### Data set of crystals that contain hafnium: density and volume per atom

The table below gives density and volume per atom for 19 crystals that contain hafnium, calculated with PBE+D3(BJ) using VASP. The mean atomic mass in the table is not a result of the calculations. It follows directly from the formula.

| crystal | structure | density (g/cm³) | volume per atom (Å³) | mean atomic mass (u) |
|---|---|---|---|---|
| Hf2Te2C | I4/mmm | 8.43 | 24.59 | 125 |
| Hf2TeSe3 | P2_1/m | 7.83 | 25.49 | 120 |
| HfW2MoSe4S4 | Pm | 7.81 | 19.25 | 91 |
| Hf2Te2SeS | P3m1 | 7.74 | 25.85 | 121 |
| HfPtSe2S2 | P3m1 | 7.52 | 21.92 | 99 |
| ZrHf3Te3Se5 | Pm | 7.47 | 26.02 | 117 |
| HfTeS | P6_3mc | 7.46 | 25.11 | 113 |
| ZrHfVTe6 | Cm | 7.41 | 27.06 | 121 |
| Hf4Se3S5 | Cm | 6.78 | 22.67 | 93 |
| Zr2HfSe6 | P-31m | 6.34 | 24.31 | 93 |
| Zr2HfSe6 | C2/m | 6.33 | 24.33 | 93 |
| HfTi4Se10 | P-3m1 | 6.05 | 21.21 | 77 |
| ZrHf2Se2S4 | Cm | 6.01 | 22.55 | 82 |
| ZrHfSe2S2 | P-3m1 | 5.93 | 22.94 | 82 |
| HfSnTeS3 | Pm | 5.77 | 25.00 | 87 |
| HfSnSeS3 | Cm | 5.67 | 23.07 | 79 |
| Hf2Ti2BrN4Cl3 | Pm | 5.22 | 18.44 | 58 |
| HfCl3 | P-31m | 5.04 | 23.47 | 71 |
| HfVCl8 | P2 | 3.33 | 25.59 | 51 |

Across the table, a higher mean atomic mass tends to go with a higher density. ZrHfVTe6 and HfW2MoSe4S4 are an example where the tendency fails: the mean atomic mass of ZrHfVTe6 is higher (121 u against 91 u), and still its density, 7.41 g/cm³, is lower than the 7.81 g/cm³ found for HfW2MoSe4S4. Although its atoms are heavier, ZrHfVTe6 is the less dense of the two. This is because the volume per atom of ZrHfVTe6 is 27.06 Å³, compared with 19.25 Å³ for HfW2MoSe4S4. A further exception is HfSnTeS3. Its mean atomic mass is higher than that of HfTi4Se10 (87 u against 77 u), but its density is lower (5.77 g/cm³ against 6.05 g/cm³). HfSnTeS3 has the heavier atoms, yet it is less dense than HfTi4Se10. The reason is that its atoms take up more room: 25.00 Å³ per atom against 21.21 Å³. Of the crystals listed, Hf2Te2C has the highest density (8.43 g/cm³) and HfVCl8 the lowest (3.33 g/cm³).